# Computed minimum direct gap, ionisation energy and electron affinity for a set of films that contain tin

For 9 films that contain tin, the table gives the minimum direct gap, ionisation energy and electron affinity as calculated with WC. The calculations were run in GPAW 26.7.0. Before these calculations, the structures had been relaxed with a different method, r2SCAN.

| crystal | crystal structure | film | minimum direct gap (eV) | ionisation energy (eV) | electron affinity (eV) |
|---|---|---|---|---|---|
| Si4GeSn(010) | Imm2 | 6.0 Å, H-capped | 0.92 | 4.2 | 3.2 |
| Si3GeSn2(11-20) | P3m1 | 8.2 Å, H-capped | 1.00 | 4.4 | 3.4 |
| Sn3Te2Se(11-20) | P-3m1 | 4.4 Å | 1.23 | 4.6 | 3.6 |
| Sr2TiSnO6(100) | I4/m | 11.2 Å | 2.67 | 6.3 | 3.7 |
| GeSnTeSe(11-20) | R3m | 6.3 Å | 0.86 | 4.9 | 4.3 |
| ZnSnAs2(110) | I-42d | 10.3 Å | 0.41 | 4.9 | 4.6 |
| Rb2SnBr6(111) | Fm-3m | 6.1 Å | 1.70 | 6.3 | 4.6 |
| SnSiO4(010) | P2_12_12 | 9.8 Å | 1.84 | 6.9 | 5.1 |
| TiSnS4(110) | Imma | 5.0 Å | 0.87 | 6.0 | 5.2 |

Of the crystals in the table, SnSiO4(010) has the highest ionisation energy, at 6.9 eV, and Si4GeSn(010) has the lowest, at 4.2 eV. In this table, a larger electron affinity mostly goes along with a higher ionisation energy. Sr2TiSnO6(100) and ZnSnAs2(110) are one counterexample. The electron affinity of ZnSnAs2(110) (4.6 eV) is larger than that of Sr2TiSnO6(100) (3.7 eV), but the ionisation energy of ZnSnAs2(110) (4.9 eV) is lower than that of Sr2TiSnO6(100) (6.3 eV). The 3 crystals that contain germanium have a mean ionisation energy of 4.5 eV, against 5.8 eV for the rest.